## Films that contain beryllium and their calculated surface energy and mean nearest-neighbour distance

Listed below are the calculated surface energy and mean nearest-neighbour distance of 11 films that contain beryllium. The calculations were done with PBE in GPAW.

\begin{tabular}{lrrrr}
\hline
crystal & crystal structure & film & surface energy (J/m²) & mean nearest-neighbour distance (Å) \\
\hline
Be2Cd2TeS3(11-20) & P3m1 & 7.8 Å & -0.1 & 2.2732 \\
LiBeAs(100) & P4/nmm & 11.3 Å & 0.6 & 2.3872 \\
LiBe2GePb(100) & P4/nmm & 3.9 Å & 0.5 & 2.3979 \\
Be2B(111) & antifluorite & 13.2 Å & 1.9 & 1.9617 \\
BeGeAs2(11-20) & R3m & 5.8 Å & 0.7 & 2.2970 \\
BeS(110) & zinc blende & 15.5 Å & 0.6 & 2.0861 \\
CaBe2Ge2(100) & P4/nmm & 6.1 Å & 0.9 & 2.4911 \\
BeSe(110) & zinc blende & 14.6 Å & 0.5 & 2.2154 \\
BeSnAs2(11-20) & R3m & 8.0 Å & 0.6 & 2.3553 \\
CaTiBePb2(100) & P4/nmm & 4.5 Å & 0.7 & 2.7203 \\
BeTe(11-20) & wurtzite & 14.0 Å & 0.4 & 2.4158 \\
\hline
\end{tabular}

The largest mean nearest-neighbour distance in the table belongs to CaTiBePb2(100), with 2.7203 Å, and the smallest mean nearest-neighbour distance to Be2B(111), with 1.9617 Å. No clear trend links the surface energy to the mean nearest-neighbour distance in this table.